We begin with a table of 10 crystals that contain arsenic and their density and volume per atom. The values come from calculations with MS0, carried out in VASP.

```
crystal                density (g/cm³)  volume per atom (Å³)
Al2InSb2As (P3m1)                 4.63                  29.1
Ga2In2AsP3 (R3m)                  4.68                  23.8
In3AsP2 (Imm2)                    4.97                  26.8
Ga2In2Sb3As (R3m)                 5.53                  30.4
CsZn4Sb2As (P4/mmm)               5.59                  26.5
CsZn4AsN2 (P4/mmm)                5.86                  17.6
As2SeO2 (I4/mmm)                  6.11                  14.2
Mo3AsP2 (R32)                     7.93                  14.8
ZrIrAs (half-Heusler)            10.53                  18.8
Ta6As5P (P-62m)                  12.32                  16.8
```

Crystals with a higher density tend to have a smaller volume per atom. We should not read too much into this tendency. For Ga2In2Sb3As the density is 5.53 g/cm³ and for Ga2In2AsP3 it is 4.68 g/cm³, so Ga2In2Sb3As has the higher density. Its volume per atom, however, is larger, at 30.4 Å³ against 23.8 Å³. The mean atomic mass of Ga2In2Sb3As is 101.16 u, while that of Ga2In2AsP3 is 67.12 u. Because density is mean atomic mass over volume per atom, this larger mass is what makes Ga2In2Sb3As the denser of the two, despite its larger volume per atom. The density ranges from 4.63 g/cm³ for Al2InSb2As to 12.32 g/cm³ for Ta6As5P. If we take the 4 crystals that contain indium, their mean density is 4.95 g/cm³. For the remaining crystals it is 8.06 g/cm³. The calculations describe each crystal as if it existed, but they do not show that it can be made, and some of these crystals exist only on paper.